**Table of density and volume per atom for crystals that contain boron**

Calculated values of density and volume per atom for 12 crystals that contain boron follow. Method: PBE. Program: the unnamed code. Mean atomic masses follow from the formulas, not from the calculations.

| crystal | structure | density (g/cm³) | volume per atom (Å³) | mean atomic mass (u) |
|---|---|---|---|---|
| BN | zinc blende | 3.5 | 6.0 | 12.41 |
| TiB4 | P-6m2 | 3.3 | 9.3 | 18.22 |
| BN | P4/mmm | 2.1 | 9.6 | 12.41 |
| Ru3B2 | P6_3/mmc | 9.9 | 10.9 | 64.97 |
| AlB2P3 | P6/mmm | 3.2 | 12.2 | 23.59 |
| Al3BN2 | P4_2/mnm | 2.5 | 13.2 | 19.96 |
| InB2As3 | P4/mmm | 5.8 | 17.1 | 60.20 |
| Al2BAs2 | P4/mmm | 3.9 | 18.1 | 42.92 |
| Al5BAs6 | P-4m2 | 3.8 | 21.8 | 49.60 |
| Si2BBr | P4mm | 2.8 | 21.9 | 36.72 |
| Sc3B2Sb | P4/mmm | 2.9 | 27.0 | 46.37 |
| ScB2Sb3 | Immm | 4.2 | 28.3 | 71.98 |

Where the density is higher, the mean atomic mass is mostly higher as well. BN (zinc blende) is an exception: its density is higher than that of Si2BBr (3.5 g/cm³ against 2.8 g/cm³), yet its mean atomic mass is lower (12.41 u against 36.72 u).

Si2BBr has heavier atoms than BN (zinc blende) but is still less dense, since its volume per atom of 21.9 Å³ exceeds the 6.0 Å³ of BN (zinc blende). The density ranges from 2.1 g/cm³ for BN (P4/mmm) to 9.9 g/cm³ for Ru3B2.

Volumes from PBE are usually slightly larger than measured ones, which makes the densities slightly too low.